# Table of volume per atom, density and band gap for crystals that contain boron

Listed below are 9 crystals that contain boron with their volume per atom, density and band gap. All values were calculated with r2SCAN in the unnamed code.

```
crystal   structure  volume per atom (Å³)  density (g/cm³)  band gap (eV)
ThPt2B2C     I4/mmm                13.316            13.63           0.00
ReMoB2         P2/c                10.135            12.44           0.00
ReMoB2        I-4m2                10.142            12.43           0.00
MoB        I4_1/amd                10.292             8.61           0.00
RuB2           Pmmn                 8.963             7.58           0.00
In2BAsP2         Cm                21.030             4.97           0.29
ScInB2O6        R-3                10.250             4.49           4.83
AlBAs2         P3m1                18.161             4.29           0.33
ScVB2O6         R-3                 9.492             3.73           1.03
```

A tendency can be seen for the density to be lower where the band gap is larger. This does not hold for ScInB2O6 and AlBAs2. The band gap of ScInB2O6 is larger (4.83 eV against 0.33 eV), but its density is higher, at 4.49 g/cm³ against 4.29 g/cm³.

Of all crystals listed, ThPt2B2C has the highest density, at 13.63 g/cm³, and ScVB2O6 the lowest, at 3.73 g/cm³. The mean density is 11.16 g/cm³ among the 3 crystals that contain molybdenum and 6.45 g/cm³ among the others.